Band gaps of crystals that contain antimony

The following 11 crystals that contain antimony were calculated with WC in ABINIT, and the table reports their band gaps. The crystal structures used here had previously been relaxed with PBEsol. Of the quantities listed, the mean atomic mass is the one determined by the formula and not by the calculations.

| crystal | structure | band gap (eV) | mean atomic mass (u) |
|---|---|---|---|
| GaInSb2 | R3m | 0.00 | 107.02 |
| In2SbP | R3m | 0.00 | 95.59 |
| Li3SbTe4 | Pm-3m | 0.00 | 81.62 |
| AlGa3Sb2As2 | Cm | 0.00 | 78.69 |
| AlGa3Sb2As2 | Pm | 0.19 | 78.69 |
| Sr3SbN | Pm-3m | 0.19 | 79.73 |
| Mg3Sb2 | P-3m1 | 0.23 | 63.29 |
| Al3Sb2As | P3m1 | 0.36 | 66.56 |
| Mg3SbAs | P2/m | 0.40 | 53.92 |
| GaBSbP | P3m1 | 0.56 | 58.32 |
| CsRbTlSbCl6 | F-43m | 1.16 | 75.72 |

Taken as a whole, the entries with a larger band gap show a lower mean atomic mass in most cases. CsRbTlSbCl6 and Mg3Sb2 run counter to this tendency. CsRbTlSbCl6 has the larger band gap of the two, 1.16 eV against 0.23 eV, but a higher mean atomic mass, 75.72 u against 63.29 u.